Computed values of density of states at the Fermi level, density, volume per atom and formation energy for crystals of two elements

Every value in the table below is a calculated one: GPAW was used with WC to obtain the density of states at the Fermi level, density, volume per atom and formation energy of 7 crystals of two elements.

| crystal | structure | DOS at the Fermi level (states/eV per atom) | density (g/cm³) | volume per atom (Å³) | formation energy (eV/atom) |
|---|---|---|---|---|---|
| TiNb | CsCl type | 1.95 | 6.96 | 16.786 | 0.07 |
| TiNb | Cmmm | 1.67 | 6.90 | 16.943 | 0.03 |
| TiNb | Pmmn | 1.01 | 6.78 | 17.240 | 0.10 |
| AuSn | P6_3/mmc | 0.42 | 9.72 | 26.978 | -0.06 |
| GaSn | wurtzite | 0.41 | 5.65 | 27.705 | 0.15 |
| GeSn | wurtzite | 0.03 | 5.58 | 28.461 | 0.04 |
| GeSn | zinc blende | 0.04 | 5.56 | 28.561 | 0.02 |

At one end of the range is TiNb (CsCl type), whose density of states at the Fermi level is highest in the table at 1.95 states/eV per atom, and at the other end is GeSn (wurtzite), whose density of states at the Fermi level is lowest, at 0.03 states/eV per atom. The volume per atom runs against the density of states at the Fermi level here. In most pairs of crystals, the one with the higher density of states at the Fermi level has the smaller volume per atom. Not every pair follows this pattern. Compare GeSn (zinc blende) and GeSn (wurtzite): GeSn (zinc blende) has the higher density of states at the Fermi level, 0.04 states/eV per atom to 0.03 states/eV per atom, and still its volume per atom, 28.561 Å³, is larger than the 28.461 Å³ of GeSn (wurtzite). Taking the mean density of states at the Fermi level of the 3 crystals that contain niobium gives 1.54 states/eV per atom, and the same mean for all the others gives 0.22 states/eV per atom.